Listed are 11 nickel-doped crystals that contain oxygen with their change in volume per atom and distance to the site's neighbours, each calculated with PET-OMat-S in UPET.

<table>
<tr><th>crystal</th><th>crystal structure</th><th>defect</th><th>change in volume (%)</th><th>mean distance to neighbours (Å)</th></tr>
<tr><td>AlBO3</td><td>R-3c</td><td>Ni-doped, cell of 40 atoms</td><td>2.02</td><td>2.0653</td></tr>
<tr><td>MgAl2O4</td><td>Cmcm</td><td>Ni-doped, cell of 70 atoms</td><td>0.97</td><td>2.0614</td></tr>
<tr><td>ScFe2BiO6</td><td>R3</td><td>Ni-doped, cell of 40 atoms</td><td>-0.38</td><td>2.0388</td></tr>
<tr><td>MgZn3O4</td><td>I-42m</td><td>Ni-doped, cell of 32 atoms</td><td>-0.16</td><td>1.9960</td></tr>
<tr><td>Mg2ZnCd3O6</td><td>Cm</td><td>Ni-doped, cell of 24 atoms</td><td>-3.05</td><td>1.9890</td></tr>
<tr><td>Li3MnO2F2</td><td>Cmmm</td><td>Ni-doped, cell of 32 atoms</td><td>-1.42</td><td>1.9238</td></tr>
<tr><td>Cu2O</td><td>Pn-3m</td><td>Ni-doped, cell of 24 atoms</td><td>-0.40</td><td>1.9096</td></tr>
<tr><td>NaCuO</td><td>I4/mmm</td><td>Ni-doped, cell of 36 atoms</td><td>0.00</td><td>1.8403</td></tr>
<tr><td>InAg3O2</td><td>R-3m</td><td>Ni-doped, cell of 24 atoms</td><td>-3.61</td><td>1.8399</td></tr>
<tr><td>GeO2</td><td>P4_12_12</td><td>Ni-doped, cell of 24 atoms</td><td>0.52</td><td>1.8143</td></tr>
<tr><td>ScBO3</td><td>R-3c</td><td>Ni-doped, cell of 40 atoms</td><td>2.55</td><td>1.8032</td></tr>
</table>

Of the crystals listed, Ni-doped ScBO3 has the largest change in volume per atom, at 2.55 %, and Ni-doped InAg3O2 the smallest change in volume per atom, at -3.61 %. No clear relation between change in volume per atom and distance to the site's neighbours emerges from the table.